### Point defects in crystals that contain silicon: computed maximum shift of a host atom, density of states near the Fermi level and defect formation energy

Each row is one of 10 point defects in crystals that contain silicon. The columns hold the maximum shift of a host atom, density of states near the Fermi level and defect formation energy. We calculated them in VASP 6.6.1 with r2SCAN.

```
crystal     crystal structure                                             defect  max. shift of a host atom (Å)  DOS within 0.4 eV of the Fermi level (states/eV per atom)  defect formation energy (eV)
HfTi2TaSi8                 Pm  Ti-on-Si antisite (site 6 of 8), cell of 24 atoms                            0.2                                                        0.4                         0.075
HfTiTa2Si8                 Pm  Ta-on-Si antisite (site 3 of 8), cell of 24 atoms                            0.2                                                        0.4                         1.495
Si2GeC                    R3m   C-on-Si antisite (next to 1 C), cell of 28 atoms                            0.3                                                        0.0                         0.039
NaAlSi                 P4/nmm                Si-on-Al antisite, cell of 24 atoms                            0.1                                                        0.1                         0.842
YRu2Si2                I4/mmm                  Ru interstitial, cell of 26 atoms                            0.6                                                        0.5                         2.898
TiSi2                    Cmcm                       Ti vacancy, cell of 29 atoms                            0.2                                                        0.3                         1.393
Si5Sn                    P3m1         Sn vacancy (site 1 of 2), cell of 35 atoms                            0.7                                                        0.2                         1.879
Si5C3                      Cm   C-on-Si antisite (next to 3 C), cell of 32 atoms                            0.3                                                        0.1                         2.628
W3MoSi8                  P2/m   W-on-Si antisite (site 3 of 4), cell of 24 atoms                            0.1                                                        0.3                         4.038
Ti4Si7Ge                   C2                   O interstitial, cell of 25 atoms                            0.4                                                        0.3                        −1.022
```

Sort the crystals by the maximum shift of a host atom, and the density of states near the Fermi level shows no clear pattern.

All defects here are neutral, and their energies refer to atoms exchanged with the pure elements.